Values of lattice parameter a and density for 9 crystals of space group P6_422 are given below. They were calculated with the unnamed plane-wave code at the r2SCAN level.

| crystal | a (Å) | density (g/cm³) |
|---|---|---|
| WSi2 | 4.5795 | 10.0 |
| TaSi2 | 4.7798 | 9.1 |
| NbSi2 | 4.7956 | 5.7 |
| CrSi2 | 4.3651 | 5.2 |
| VSi2 | 4.5320 | 4.7 |
| SnO2 | 5.9887 | 3.7 |
| GeO2 | 5.3689 | 3.5 |
| CO2 | 4.2464 | 3.0 |
| SiO2 | 5.0594 | 2.4 |

- Of all crystals listed, WSi2 has the highest density (10.0 g/cm³) and SiO2 the lowest (2.4 g/cm³).
- We find no clear trend of the density with the lattice parameter a in this set.
- TaSi2 and NbSi2 have nearly the same lattice parameter a, 4.7798 Å and 4.7956 Å. Their densities differ clearly: 9.1 g/cm³ against 5.7 g/cm³.
- The density grows at each step down the group in the series VSi2 4.7 g/cm³, NbSi2 5.7 g/cm³, TaSi2 9.1 g/cm³.
- Of the crystals listed, 4 contain oxygen. Their mean density is 3.1 g/cm³, against 6.9 g/cm³ for the others.